Point defects in crystals that contain tin: maximum atomic spin moment and maximum gap near the Fermi level

The following table reports calculated maximum atomic spin moment and maximum gap near the Fermi level for 8 point defects in crystals that contain tin. The calculations were made with AM05, and SIESTA was used throughout. These calculations start from structures that had been relaxed with PBEsol.

| crystal | crystal structure | defect | max. spin moment of an atom (μB) | max. gap near the Fermi level (eV) |
|---|---|---|---|---|
| TiPtSn | half-Heusler | V-doped, cell of 24 atoms | 1.3 | 0.47 |
| HfGeSn2O8 | Immm | Sn vacancy, cell of 23 atoms | 0.9 | 1.04 |
| HfSnO4 | I4_1md | 12.5% N | 0.8 | 0.57 |
| GeSnO4 | Cmmm | F interstitial, cell of 25 atoms | 0.7 | 0.90 |
| Ba3ZrSn2O9 | P-3m1 | Sn vacancy, cell of 44 atoms | 0.4 | 3.24 |
| Cs2SnCl6 | Fm-3m | Cl vacancy, cell of 35 atoms | 0.4 | 1.73 |
| Al4SnO8 | C2/m | 8.33% Pb | 0.3 | 1.73 |
| ZnCdSn2O6 | R3 | Al-doped, cell of 40 atoms | 0.1 | 1.33 |

The maximum gap near the Fermi level ranges from 0.47 eV for V-doped TiPtSn to 3.24 eV for the Sn vacancy in Ba3ZrSn2O9. In general, a larger maximum gap near the Fermi level is accompanied by a smaller maximum atomic spin moment, though the relation is not strict. The tendency does not hold for the Sn vacancy in Ba3ZrSn2O9 and Al-doped ZnCdSn2O6. With a maximum gap near the Fermi level of 3.24 eV, the Sn vacancy in Ba3ZrSn2O9 lies above Al-doped ZnCdSn2O6 at 1.33 eV, yet the maximum atomic spin moment of the Sn vacancy in Ba3ZrSn2O9 is larger, with 0.4 μB against 0.1 μB.